### Crystals of space group P2/m that contain selenium and their mean nearest-neighbour distance, density and lattice parameter b

Below are mean nearest-neighbour distance, density and lattice parameter b of 7 crystals of space group P2/m that contain selenium, calculated with rVV10 using the unnamed plane-wave code.

| crystal | mean nearest-neighbour distance (Å) | density (g/cm³) | b (Å) |
|---|---|---|---|
| IrOsSe4 | 2.5330 | 9.109 | 3.6943 |
| PtWSe4 | 2.5727 | 8.511 | 3.6123 |
| IrRuSe4 | 2.5318 | 8.080 | 3.6742 |
| HfPdSe4 | 2.6243 | 7.004 | 3.8113 |
| HfSnTe2Se2 | 2.8261 | 6.420 | 3.8844 |
| Zr2MoSnSe8 | 2.6614 | 5.510 | 3.7463 |
| TiSnSe4 | 2.6372 | 5.319 | 3.7329 |

As a rule, the entries with a larger lattice parameter b are also those with a larger mean nearest-neighbour distance. Compare IrOsSe4 with PtWSe4. IrOsSe4 has the larger lattice parameter b, 3.6943 Å against 3.6123 Å, and still its mean nearest-neighbour distance of 2.5330 Å is smaller than the 2.5727 Å of PtWSe4.